**Computed distance to the site's neighbours and change in volume per atom of arsenic-doped crystals**

I ran r2SCAN calculations in VASP 6.6.1 for 7 arsenic-doped crystals, and the table collects the resulting distance to the site's neighbours and change in volume per atom.

\begin{tabular}{lrrrr}
\hline
crystal & crystal structure & defect & mean distance to neighbours (Å) & change in volume (\%) \\
\hline
Be4Te3Se & P-43m & As-doped, cell of 32 atoms & 2.229 & -1.92 \\
Ba5Ta4O15 & P-3m1 & As-doped, cell of 24 atoms & 2.527 & 7.43 \\
SnS2 & Fd-3m & As-doped, cell of 24 atoms & 2.507 & -1.80 \\
Si2Ge & C2/m & As-doped, cell of 24 atoms & 2.449 & -0.23 \\
Mg7ZnO8 & P2/m & As-doped, cell of 32 atoms & 2.356 & 8.08 \\
SiGe7 & R3m & As-doped, cell of 32 atoms & 2.506 & 1.17 \\
HfTi3Si8 & Amm2 & As-doped, cell of 36 atoms & 2.546 & 0.70 \\
\hline
\end{tabular}

I could not see any consistent connection between the changes in volume per atom and the distances to the site's neighbours in this set. At the top end of the distance to the site's neighbours column sits As-doped HfTi3Si8 with 2.546 Å. At the bottom end sits As-doped Be4Te3Se with 2.229 Å.